We begin with a table of 6 crystals of space group P-3m1 that contain fluorine and their density, mean nearest-neighbour distance and band gap. The values come from calculations with WC, carried out in SIESTA. The mean atomic mass follows from the formula alone, so it is not among the calculated results.

```
crystal   density (g/cm³)  mean atomic mass (u)  mean nearest-neighbour distance (Å)  band gap (eV)
Li2AgHF2             4.38                    27                               2.0950           0.00
Li2AgF3              4.91                    30                               2.0991           2.03
Cs2TiF6              4.39                    48                               2.1530           5.01
Al2InF9              3.39                    28                               1.8417           5.03
Na2LiF3              2.74                    18                               2.2074           6.66
LuF3                 6.94                    58                               2.2090           6.90
```

If we compare the mean nearest-neighbour distance with the band gap, we see a general tendency for a larger mean nearest-neighbour distance to come with a larger band gap. Li2AgF3 and Al2InF9 are one example that goes against this tendency. Li2AgF3 has the larger mean nearest-neighbour distance (2.0991 Å against 1.8417 Å), but its band gap is smaller: 2.03 eV against 5.03 eV. The band gap ranges from 0.00 eV for Li2AgHF2 to 6.90 eV for LuF3.